## Computed layer spacing and band gap for sheets that contain indium

Here are the layer spacing and band gap of 9 sheets that contain indium. None of these values is taken from experiment: each comes from my own PBE+D3(BJ) calculation in VASP.

| crystal | form | layer spacing (Å) | band gap (eV) |
|---|---|---|---|
| ScInSe3 | 3 layers | 9.6478 | 0.0 |
| GaInSeS | turned 180°, S over Se | 8.7033 | 1.3 |
| InAuSe2 | turned 180°, Au over In | 6.5797 | 0.0 |
| InP | 2 layers | 4.3256 | 0.0 |
| YInCl2 | turned 180°, Cl over Y | 9.0068 | 0.0 |
| InSe | turned 180°, Se over a hollow | 8.2582 | 1.0 |
| AlInTeSe2 | 2 layers | 9.6405 | 0.0 |
| InBiTe2Se | parallel, Te over Se | 9.7644 | 0.4 |
| InS | parallel, S over S | 8.8091 | 1.5 |

I looked for a connection between the layer spacing and the band gap but see none that is clear. In this table InBiTe2Se has the largest layer spacing, 9.7644 Å, and InP the smallest, 4.3256 Å.